## Crystals of three elements: band gap and effective electron mass

Calculations with GLLB-SC in GPAW 26.7.0 supplied the band gap and effective electron mass for the 9 crystals of three elements listed here. The atomic positions and cell shapes come from a prior relaxation at the rVV10 level.

```json
[
  {"crystal": "CdGe2Br6 (P-3m1)", "band gap (eV)": 3.685, "electron mass (mₑ)": 0.420},
  {"crystal": "Sc2Ge2Se5 (P-3m1)", "band gap (eV)": 1.419, "electron mass (mₑ)": 0.279},
  {"crystal": "AlBN2 (Amm2)", "band gap (eV)": 4.786, "electron mass (mₑ)": 0.475},
  {"crystal": "Ge3SnI8 (R-3m)", "band gap (eV)": 2.846, "electron mass (mₑ)": 0.359},
  {"crystal": "In2ICl (Amm2)", "band gap (eV)": 1.906, "electron mass (mₑ)": 0.296},
  {"crystal": "GeSn3I8 (R-3m)", "band gap (eV)": 2.742, "electron mass (mₑ)": 0.377},
  {"crystal": "Ge4Se3S (R3m)", "band gap (eV)": 0.768, "electron mass (mₑ)": 0.327},
  {"crystal": "Ge4SeS3 (R3m)", "band gap (eV)": 0.912, "electron mass (mₑ)": 0.337},
  {"crystal": "GeSnTe3 (P2_1/c)", "band gap (eV)": 0.470, "electron mass (mₑ)": 0.295}
]
```

As a rule, though not without exceptions, the band gap rises with the effective electron mass. The tendency does not hold everywhere. For Ge4Se3S, the effective electron mass is 0.327 mₑ, above the 0.279 mₑ of Sc2Ge2Se5, but the band gap of Ge4Se3S, 0.768 eV, is smaller than that of Sc2Ge2Se5, 1.419 eV. The spread in effective electron mass is bounded by Sc2Ge2Se5, at 0.279 mₑ, and AlBN2, at 0.475 mₑ. Those 3 crystals that contain selenium average 0.314 mₑ in effective electron mass, while the remaining ones average 0.370 mₑ.